## Data set: work function and density of states near the Fermi level of films with (001) faces

The data set covers 13 films with (001) faces. Their work function and density of states near the Fermi level are computed values, from PBEsol calculations run in CP2K. The crystal structures had been relaxed beforehand with PBE, not with the method used for these calculations.

<table>
<tr><th>crystal</th><th>crystal structure</th><th>film</th><th>work function (eV)</th><th>DOS within 0.2 eV of the Fermi level (states/eV per atom)</th></tr>
<tr><td>Au(001)</td><td>fcc</td><td>8.3 Å</td><td>5.3</td><td>0.335</td></tr>
<tr><td>CuAu4(001)</td><td>C2/m</td><td>11.7 Å</td><td>5.3</td><td>0.321</td></tr>
<tr><td>RhRu3(001)</td><td>Cmcm</td><td>4.3 Å</td><td>5.3</td><td>1.445</td></tr>
<tr><td>Ru(001)</td><td>fcc</td><td>9.5 Å</td><td>5.1</td><td>1.514</td></tr>
<tr><td>NiSi(001)</td><td>P2_13</td><td>9.0 Å</td><td>4.9</td><td>0.337</td></tr>
<tr><td>Ta3SiGe5(001)</td><td>C2</td><td>6.8 Å</td><td>4.6</td><td>0.684</td></tr>
<tr><td>Al2Cu(001)</td><td>C2/m</td><td>9.0 Å</td><td>4.4</td><td>0.343</td></tr>
<tr><td>YAs(001)</td><td>rock salt</td><td>11.7 Å</td><td>4.2</td><td>0.093</td></tr>
<tr><td>TiSi(001)</td><td>Pnma</td><td>10.0 Å</td><td>4.2</td><td>0.858</td></tr>
<tr><td>LuBi(001)</td><td>–</td><td>12 Å, Bi at the surface</td><td>4.2</td><td>0.152</td></tr>
<tr><td>Mo(001)</td><td>bcc</td><td>6.3 Å</td><td>3.9</td><td>1.297</td></tr>
<tr><td>Ta(001)</td><td>–</td><td>10 Å, Ta at the surface</td><td>3.9</td><td>0.864</td></tr>
<tr><td>Nb4N5(001)</td><td>I4/m</td><td>6.4 Å</td><td>3.3</td><td>0.341</td></tr>
</table>

- Ru(001) has the highest density of states near the Fermi level of all entries, at 1.514 states/eV per atom. At the other end is YAs(001), with 0.093 states/eV per atom.
- Sorting by density of states near the Fermi level does not bring the values of work function into any recognisable order.
- For Al2Cu(001) and Nb4N5(001), the density of states near the Fermi level is much the same, 0.343 states/eV per atom as against 0.341 states/eV per atom. The work function is not: 4.4 eV for Al2Cu(001) and 3.3 eV for Nb4N5(001).